Here are 11 crystals that contain iodine. For each one we give the maximum zone-centre phonon frequency without LO shift and elastic constant C44, calculated with SevenNet-0+D3(BJ) in SevenNet 0.13.0.

```
crystal          structure  max. phonon at Γ, no LO shift (cm⁻¹)  C44 (GPa)
CsBaI3    cubic perovskite                                 126.0       3.95
CsSrI3    cubic perovskite                                 131.8       1.81
Sc2I3Br3                R3                                 227.6       3.16
Zn2PI                  R3m                                 329.8       0.29
LaBiI2O2              P4mm                                 421.6      10.42
ZrPbI2O2              P4mm                                 432.6      12.22
BaZrI2O2              P4mm                                 464.1       9.60
SrZrI2O2              P4mm                                 470.1      13.42
CaZrI2O2              P4mm                                 479.5      14.12
Hg3PIO4              P2_13                                 880.9       5.14
Li6PIO5              F-43m                                 991.2      30.75
```

The highest maximum zone-centre phonon frequency without LO shift belongs to Li6PIO5 (991.2 cm⁻¹). The lowest maximum zone-centre phonon frequency without LO shift belongs to CsBaI3 (126.0 cm⁻¹). Crystals with a higher elastic constant C44 tend to have a higher maximum zone-centre phonon frequency without LO shift as well.

CsBaI3 and Zn2PI break the pattern. CsBaI3 has the higher elastic constant C44, at 3.95 GPa against 0.29 GPa. Its maximum zone-centre phonon frequency without LO shift, 126.0 cm⁻¹, is lower than the 329.8 cm⁻¹ of Zn2PI. The 3 crystals that contain phosphorus have a mean maximum zone-centre phonon frequency without LO shift of 734.0 cm⁻¹. For the others the mean is 344.2 cm⁻¹. Look at CaZrI2O2 479.5 cm⁻¹, SrZrI2O2 470.1 cm⁻¹, BaZrI2O2 464.1 cm⁻¹. One element goes down the group, and the maximum zone-centre phonon frequency without LO shift drops step by step.